PBEsol+U calculations in Quantum ESPRESSO 7.5 give the band gap and volume per atom shown below for 9 crystals of 5 elements.

| crystal | structure | band gap (eV) | volume per atom (Å³) |
|---|---|---|---|
| Mg2ZnHgTe3S | Pmm2 | 0.53 | 29.358 |
| BaSrTiSnO6 | F-43m | 3.10 | 12.980 |
| SrLaZnSbO6 | F-43m | 2.55 | 12.643 |
| SrYTaZnO6 | F-43m | 2.76 | 12.363 |
| CsRbKCrF6 | F-43m | 3.88 | 17.606 |
| SrLaNbZnO6 | F-43m | 2.93 | 12.602 |
| BaSrHfTiO6 | F-43m | 2.78 | 13.159 |
| SrLaTaZnO6 | F-43m | 3.12 | 12.654 |
| MgHfTiPbO6 | F-43m | 1.78 | 12.585 |

The largest band gap belongs to CsRbKCrF6 (3.88 eV), the smallest to Mg2ZnHgTe3S (0.53 eV). In this set, the volume per atom does not follow the band gap in any clear way.